Below you'll find density, Young's modulus and elastic constant C44 for 6 crystals of space group Im-3m. These are calculated values (MEAM, run in LAMMPS).

| crystal | density (g/cm³) | Young's modulus (GPa) | C44 (GPa) |
|---|---|---|---|
| Fe4Co3Ni | 8.2 | 185.53 | 149.63 |
| Mn3Fe5 | 7.7 | 201.03 | 110.87 |
| Mn3Co5 | 8.5 | 93.29 | 103.64 |
| LiMg7 | 1.6 | 45.23 | 31.34 |
| Li3Mg5 | 1.4 | 30.46 | 18.04 |
| Li7Mg | 0.7 | 8.41 | 6.40 |

The highest elastic constant C44 here belongs to Fe4Co3Ni, at 149.63 GPa. The lowest elastic constant C44 belongs to Li7Mg, at 6.40 GPa. Going up in Young's modulus, the elastic constant C44 mostly goes up as well: a higher Young's modulus tends to come with a higher elastic constant C44. Mn3Fe5 and Fe4Co3Ni go against it. The Young's modulus of Mn3Fe5 is higher than that of Fe4Co3Ni (201.03 GPa and 185.53 GPa), but the elastic constant C44 of Mn3Fe5 is lower: 110.87 GPa compared with 149.63 GPa. The mean elastic constant C44 is 18.59 GPa among the 3 crystals that contain magnesium and 121.38 GPa among the remaining ones.